For 14 crystals of space group P4/mmm, the table shows the formation energies. These were obtained from PBE calculations in VASP 6.6.1. The mean atomic mass in the table was not calculated. It is taken from the formula. A calculated crystal is not necessarily one that can be made. These calculations do not decide this. Some of the crystals here are known only on paper.

\begin{tabular}{lrr}
\hline
crystal & mean atomic mass (u) & formation energy (eV/atom) \\
\hline
Y4In16Fe2Co & 102.76 & -0.235 \\
Nb3SnPb2O9 & 63.72 & -1.988 \\
BaGa4Ag3 & 92.48 & -0.192 \\
Ga6AgPd & 79.08 & -0.093 \\
CdPbI4 & 137.87 & -0.490 \\
Sr2NbSnO6 & 48.29 & -2.495 \\
Al5AgWMo & 65.32 & -0.080 \\
GeSnSe2 & 87.32 & -0.299 \\
MnAl4Ru15 & 83.95 & 0.005 \\
Al2Ni9Pd & 57.39 & -0.268 \\
IrRuSi2 & 87.36 & -0.442 \\
ZnAl3Co12 & 53.35 & -0.113 \\
ScGa5Co & 64.64 & -0.444 \\
Lu2CrAl8 & 56.16 & -0.271 \\
\hline
\end{tabular}

The formation energy is highest for MnAl4Ru15, with 0.005 eV/atom. It is lowest for Sr2NbSnO6, with −2.495 eV/atom. In this table, the mean atomic mass and the formation energy show no clear relation. For Nb3SnPb2O9 and ScGa5Co, the mean atomic mass is nearly the same, 63.72 u against 64.64 u. The formation energy differs clearly, −1.988 eV/atom against −0.444 eV/atom. The formation energy averages −1.594 eV/atom over the 3 crystals that contain tin. Over the rest it averages −0.238 eV/atom.